## Debye temperature, mean nearest-neighbour distance, elastic constant C33 and density across crystals that contain indium

Here we give calculated Debye temperature, mean nearest-neighbour distance, elastic constant C33 and density for 10 crystals that contain indium. All values come from PET-MAD-S 1.6 runs in UPET.

| crystal | structure | elastic Debye temperature (K) | mean nearest-neighbour distance (Å) | C33 (GPa) | density (g/cm³) |
|---|---|---|---|---|---|
| ScInBiN3 | I4mm | 400.8 | 2.2750 | 102.72 | 8.3 |
| ScInN2 | P4/mmm | 633.1 | 2.2856 | 324.81 | 6.5 |
| In6SbAs3N2 | P3m1 | 233.8 | 2.4144 | 130.47 | 6.0 |
| In4Sb3As | P-4m2 | 206.4 | 2.7676 | 64.61 | 5.6 |
| GaIn6Sb7 | R3m | 201.6 | 2.7919 | 84.26 | 5.6 |
| InAlN2 | P-4m2 | 572.7 | 1.9749 | 247.40 | 5.5 |
| In2SbP | P-4m2 | 228.9 | 2.6498 | 74.62 | 5.3 |
| Mg2InAgSe4 | I-42m | 204.3 | 2.5886 | 57.72 | 4.5 |
| Al2InAs3 | P3m1 | 315.0 | 2.4817 | 126.20 | 4.4 |
| Al3In2As3P2 | R3m | 337.0 | 2.4636 | 134.42 | 4.1 |

On the whole, entries whose Debye temperature is higher show a smaller mean nearest-neighbour distance. Despite a Debye temperature of 633.1 K, higher than the 400.8 K of ScInBiN3, ScInN2 has a mean nearest-neighbour distance of 2.2856 Å, which is larger than the 2.2750 Å of ScInBiN3. Taken as a group, the 4 crystals that contain nitrogen have a mean Debye temperature of 460.1 K, while the others have one of 248.9 K. Of all entries, ScInN2 has the highest Debye temperature, at 633.1 K, and GaIn6Sb7 the lowest, at 201.6 K.